## Calculated net spin moment per atom, mean nearest-neighbour distance and formation energy of crystals of three elements

We calculated the net spin moment per atom, mean nearest-neighbour distance and formation energy of 11 crystals of three elements with PBEsol, using VASP, and list them in the following table.

| crystal | net moment per atom (μB) | mean nearest-neighbour distance (Å) | formation energy (eV/atom) |
|---|---|---|---|
| MnCuO2 (P-1) | 0.000 | 1.845 | -1.2472 |
| GaFeO3 (R-3) | 0.000 | 1.933 | -1.5598 |
| Hf3Cr2N5 (R-3m) | 0.378 | 2.141 | -1.4172 |
| Fe2SO (R-3m) | 1.591 | 2.180 | -0.4420 |
| Ta2Co12P7 (P-6) | 0.121 | 2.191 | -0.7376 |
| TiCo8Mo3 (P3m1) | 0.120 | 2.418 | -0.0940 |
| LaCo2As2 (I4/mmm) | 0.330 | 2.491 | -0.8053 |
| Co3Cu3Pt2 (P4mm) | 0.714 | 2.518 | -0.0433 |
| AlFe2Sn (Heusler) | 0.080 | 2.564 | -0.1014 |
| FeNiPt2 (Pmmm) | 1.019 | 2.627 | -0.1758 |
| FePd2Pt (F-43m) | 0.987 | 2.646 | -0.0047 |

A larger mean nearest-neighbour distance mostly goes with a higher formation energy, though not in every case. Exceptions exist. One is LaCo2As2, whose mean nearest-neighbour distance of 2.491 Å is larger than the 2.180 Å of Fe2SO, while its formation energy of -0.8053 eV/atom is lower than the -0.4420 eV/atom of Fe2SO. FeNiPt2 and TiCo8Mo3 likewise deviate from the trend. With 2.627 Å, the mean nearest-neighbour distance of FeNiPt2 is larger than the 2.418 Å of TiCo8Mo3, but the formation energy of FeNiPt2 is lower: -0.1758 eV/atom against -0.0940 eV/atom.